# Minimum direct gap, longitudinal speed of sound, formation energy and mean nearest-neighbour distance in a set of crystals of three elements

The table below lists the minimum direct gap, longitudinal speed of sound, formation energy and mean nearest-neighbour distance of 11 crystals of three elements, all calculated with r2SCAN in the unnamed code.

| crystal | minimum direct gap (eV) | longitudinal speed of sound (km/s) | formation energy (eV/atom) | mean nearest-neighbour distance (Å) |
|---|---|---|---|---|
| KLuTe2 (R-3m) | 2.723 | 3.23 | -1.587 | 3.1648 |
| Pb2SeS (P4/mmm) | 0.557 | 3.51 | -0.675 | 3.0388 |
| GaIn6As7 (R3) | 0.170 | 4.27 | -0.396 | 2.5769 |
| GaIn6P7 (R3) | 1.164 | 5.08 | -0.391 | 2.4879 |
| LuIn3C3 (P6_3/mmc) | 0.482 | 5.31 | 0.348 | 2.3012 |
| ScIn3C3 (P6_3/mmc) | 0.616 | 5.86 | 0.389 | 2.2768 |
| Ga2In5N7 (R3m) | 0.174 | 5.91 | -0.180 | 2.0634 |
| BaTiO3 (cubic perovskite) | 2.281 | 7.47 | -3.404 | 2.1625 |
| BaSiO3 (cubic perovskite) | 2.304 | 7.73 | -2.722 | 2.0523 |
| Si4SnC5 (P3m1) | 2.696 | 9.96 | -0.020 | 1.9008 |
| Si4GeC5 (P3m1) | 3.410 | 11.17 | -0.209 | 1.8934 |

Si4GeC5 has the highest longitudinal speed of sound here, 11.17 km/s, while KLuTe2 has the lowest longitudinal speed of sound, 3.23 km/s. The longitudinal speed of sound and the mean nearest-neighbour distance mostly move in opposite directions here. The tendency does not hold everywhere. Compare BaTiO3 and Ga2In5N7: the longitudinal speed of sound is 7.47 km/s for BaTiO3 and 5.91 km/s for Ga2In5N7, while the mean nearest-neighbour distance is 2.1625 Å for BaTiO3 and 2.0634 Å for Ga2In5N7, so the mean nearest-neighbour distance of BaTiO3 is larger. Among the crystals that contain silicon, 3 in all, the mean longitudinal speed of sound is 9.62 km/s, while the remaining crystals average 5.08 km/s.